We consider here 15 crystals that contain tellurium, whose mean nearest-neighbour distance and maximum zone-centre phonon frequency without LO shift were computed with SevenNet-l3i5 in SevenNet 0.13.0 and are listed in the table that follows.

```
crystal,structure,mean nearest-neighbour distance (Å),"max. phonon at Γ, no LO shift (cm⁻¹)"
SnTeO5,Amm2,1.93,849
Sr2TeSeO6,Pm,1.98,751
CsTeSeO6,Imma,2.06,538
NbTeF2,P4/mmm,2.24,460
Ca5Te4O,I4/mmm,2.81,442
Li2AuAsTe4,P-42m,2.68,338
Mg4TeSeS2,Cm,2.53,321
CsGaTeSe,Pmm2,2.81,213
CaMg2HgTe4,R3m,3.04,212
Zn3PbTe2Se2,Pm,2.60,196
Sn2Te5,C2/m,2.95,162
GeBiSbTe4,P2,2.89,156
AgSbTeSe,P3m1,2.96,139
Ag3Bi2SbTe6,P-3m1,3.06,132
GeBi2Te4,I-4m2,3.06,107
```

Taken as a whole, the table shows the mean nearest-neighbour distance decreasing as the maximum zone-centre phonon frequency without LO shift increases, albeit not in every case. Compare CaMg2HgTe4 with GeBiSbTe4. With 212 cm⁻¹ against 156 cm⁻¹, CaMg2HgTe4 has a higher maximum zone-centre phonon frequency without LO shift, yet its mean nearest-neighbour distance of 3.04 Å is larger than the 2.89 Å of GeBiSbTe4. Another case of this kind concerns Ca5Te4O and Zn3PbTe2Se2. Although the maximum zone-centre phonon frequency without LO shift of Ca5Te4O is higher (442 cm⁻¹, as opposed to 196 cm⁻¹ for Zn3PbTe2Se2), its mean nearest-neighbour distance is larger, namely 2.81 Å against 2.60 Å.